### Surface energy and mean nearest-neighbour distance in films with (010) faces that contain oxygen, calculated values

Below are 14 films with (010) faces that contain oxygen. For each, the table gives surface energy and mean nearest-neighbour distance as calculated with SevenNet-0 in SevenNet.

| crystal | crystal structure | film | surface energy (J/m²) | mean nearest-neighbour distance (Å) |
|---|---|---|---|---|
| Ba2LaTaO6(010) | C2/m | 9.2 Å | 1.00 | 2.1746 |
| Ba2TaBiO6(010) | C2/m | 9.1 Å | 0.73 | 2.1669 |
| Mg4CdO5(010) | Immm | 8.8 Å | 0.66 | 2.1394 |
| HfSn3O8(010) | Cmmm | 3.4 Å | 1.50 | 2.0525 |
| ZrHf3O8(010) | Immm | 6.9 Å | 0.81 | 1.9976 |
| PtRhO4(010) | Cmmm | 12.8 Å | 0.76 | 1.9740 |
| LuTaO4(010) | Pc | 5.1 Å | 0.75 | 1.9653 |
| MoGeO4(010) | Cmmm | 10.1 Å | 0.72 | 1.9126 |
| Li4TaAlO6(010) | Amm2 | 15.5 Å | 0.47 | 1.8779 |
| TiRuO4(010) | Cmmm | 6.7 Å | 0.49 | 1.8715 |
| HfSiO4(010) | Cmmm | 16.3 Å | 1.18 | 1.8556 |
| TiO2(010) | Pbcn | 8.1 Å | 0.71 | 1.8469 |
| Zn2SiO4(010) | Pbam | 4.7 Å | 0.86 | 1.8370 |
| SiGeO4(010) | P2_1/c | 4.4 Å | 0.78 | 1.7507 |

Mean nearest-neighbour distance ranges from 1.7507 Å for SiGeO4(010) to 2.1746 Å for Ba2LaTaO6(010). Surface energy says little about mean nearest-neighbour distance in this set. No clear pattern shows.